Calculated band gap and effective electron mass of crystals that contain oxygen

Here we give the band gap and effective electron mass of 14 crystals that contain oxygen. The values come from PBEsol+D3 calculations in GPAW 26.7.0. The atomic positions and cells had been relaxed with PBE before these runs. The mean atomic mass needs no calculation. The formula fixes it. Not every crystal here may be possible to make. Calculations of this kind cannot tell, and some are known only on paper.

| crystal | mean atomic mass (u) | band gap (eV) | electron mass (mₑ) |
|---|---|---|---|
| MgO (wurtzite) | 20.15 | 3.201 | 0.32 |
| SiP2O7 (P6_3/m) | 20.20 | 5.829 | 0.54 |
| Mg2Al3GaO8 (C2/m) | 23.38 | 3.695 | 0.33 |
| Si2P2O (Cmc2_1) | 26.82 | 1.494 | 0.48 |
| Al2TeO6 (Cmmm) | 30.84 | 0.434 | 0.26 |
| Ga3PO7 (R3m) | 32.01 | 3.007 | 0.32 |
| Zn2Al2GaInO8 (Pm) | 35.52 | 1.681 | 0.24 |
| SiSb2O7 (P6_3/m) | 38.36 | 1.768 | 0.43 |
| SiGeSn2O8 (Pm) | 38.84 | 0.921 | 0.20 |
| NaSbO2 (C2/c) | 44.19 | 1.408 | 0.47 |
| Si2As2O (Cmc2_1) | 44.40 | 1.252 | 0.43 |
| ZnSnO3 (C2/m) | 46.42 | 0.559 | 0.15 |
| CuSbSO (R3m) | 58.34 | 0.527 | 0.56 |
| MgCd2PbO4 (Amm2) | 65.04 | 0.897 | 0.70 |

MgCd2PbO4 has the largest effective electron mass in the table, 0.70 mₑ. ZnSnO3 has the smallest, 0.15 mₑ. No clear pattern connects the effective electron mass with the mean atomic mass in this table. The mean effective electron mass is 0.28 mₑ for the 3 crystals that contain aluminium, and 0.42 mₑ for the rest.